Crystals that contain copper: longitudinal speed of sound, volume per atom and elastic constant C11

The longitudinal speed of sound, volume per atom and elastic constant C11 given here for 7 crystals that contain copper are computed values. They come from PBEsol calculations carried out with the unnamed code.

| crystal | longitudinal speed of sound (km/s) | volume per atom (Å³) | C11 (GPa) |
|---|---|---|---|
| Ta3Co2Cu (P4/mmm) | 4.631 | 13.9 | 323 |
| Cu2O (Pn-3m) | 4.682 | 12.5 | 143 |
| CuBr (zinc blende) | 3.623 | 21.8 | 64 |
| TaCu (CsCl type) | 4.350 | 14.6 | 230 |
| ZrHfCu (I4mm) | 4.441 | 18.4 | 202 |
| FeCu3Se4 (P-43m) | 3.195 | 20.0 | 63 |
| Al4Co2CuRu (I4/mmm) | 6.936 | 12.1 | 320 |

The longitudinal speed of sound of Al4Co2CuRu is the highest in this set, at 6.936 km/s. At the other end, FeCu3Se4 has a longitudinal speed of sound of 3.195 km/s. The longitudinal speed of sound generally decreases with increasing volume per atom. This holds for most, though not necessarily all, of the crystals. An example against the trend is CuBr. Its volume per atom of 21.8 Å³ exceeds the 20.0 Å³ of FeCu3Se4. Its longitudinal speed of sound of 3.623 km/s is nonetheless higher than that of FeCu3Se4, which is 3.195 km/s.